Calculations with PBE in Quantum ESPRESSO gave the electron affinity, band gap and ionisation energy of 9 films with (11-20) faces, which are listed here.

```
crystal               crystal structure                    film  electron affinity (eV)  band gap (eV)  ionisation energy (eV)
LaAgO2(11-20)                      R-3m                   7.7 Å                     1.8           2.46                     4.3
ScGaO3(11-20)                       R-3                   7.8 Å                     3.5           3.05                     6.6
SnPbTeSe(11-20)                     R3m                   4.5 Å                     3.6           1.16                     4.7
Al2Ga2BiSb2As(11-20)                  –  9 Å, As at the surface                     4.0           0.69                     4.7
Al2Ga3As5(11-20)                    R3m                   8.1 Å                     4.0           1.09                     5.1
Mg2Sn2SbAs3(11-20)                    –  9 Å, Sb at the surface                     4.5           0.43                     4.9
AlH3(11-20)                        R-3c                   9.0 Å                     4.7           1.93                     6.6
CdS(11-20)                    NiAs type                  11.5 Å                     4.7           1.40                     6.1
TeO3(11-20)                        R-3c                   5.1 Å                     7.8           0.87                     8.7
```

TeO3(11-20) shows the highest ionisation energy, 8.7 eV, while LaAgO2(11-20) shows the lowest ionisation energy, 4.3 eV. In most cases, a higher ionisation energy goes with a larger electron affinity.

The tendency does not hold for ScGaO3(11-20) and Mg2Sn2SbAs3(11-20). Although ScGaO3(11-20) has the higher ionisation energy, 6.6 eV compared with 4.9 eV, its electron affinity of 3.5 eV is smaller than the 4.5 eV of Mg2Sn2SbAs3(11-20). The 3 crystals that contain arsenic have a mean ionisation energy of 4.9 eV, the others one of 6.2 eV.